### Films with (001) faces and their ionisation energy, band gap and electron affinity

We calculated the ionisation energy, band gap and electron affinity of 12 films with (001) faces with HSE06@PBE. The runs were done in GPAW. The table shows the results. The crystal structures were relaxed beforehand with a different method, LDA.

```
crystal	crystal structure	film	ionisation energy (eV)	band gap (eV)	electron affinity (eV)
AlGaO3(001)	C2/m	16.5 Å	8.1	3.469	4.68
TaNO(001)	P2_1/c	10.1 Å	7.6	3.055	4.55
AlGaInN3(001)	P2_1	4.9 Å	6.6	2.484	4.11
SiO2(001)	P4_12_12	8.5 Å	9.3	5.700	3.59
PbS(001)	rock salt	14.6 Å	4.4	1.020	3.33
Mg4ZnO5(001)	Immm	22.1 Å	5.9	3.644	2.27
HfO2(001)	rutile	4.8 Å	5.9	4.092	1.80
MgO(001)	rock salt	4.2 Å	6.5	4.976	1.53
Ba2SnO4(001)	I4/mmm	13.2 Å	5.0	4.056	0.94
BaCO3(001)	Pnma	4.4 Å	5.9	5.056	0.82
NaF(001)	rock salt	11.3 Å	8.7	7.850	0.81
RbF(001)	rock salt	13.7 Å	7.4	6.822	0.62
```

The largest value of the electron affinity is 4.68 eV, for AlGaO3(001). The smallest is 0.62 eV, for RbF(001). Crystals with a larger electron affinity mostly have a smaller band gap. Compare SiO2(001) and Ba2SnO4(001). SiO2(001) has a larger electron affinity, 3.59 eV against 0.94 eV. Yet its band gap is larger, 5.700 eV against 4.056 eV. The electron affinity of BaCO3(001) is 0.82 eV, that of NaF(001) is 0.81 eV. These are almost equal. The band gap, however, is 5.056 eV for BaCO3(001) and 7.850 eV for NaF(001).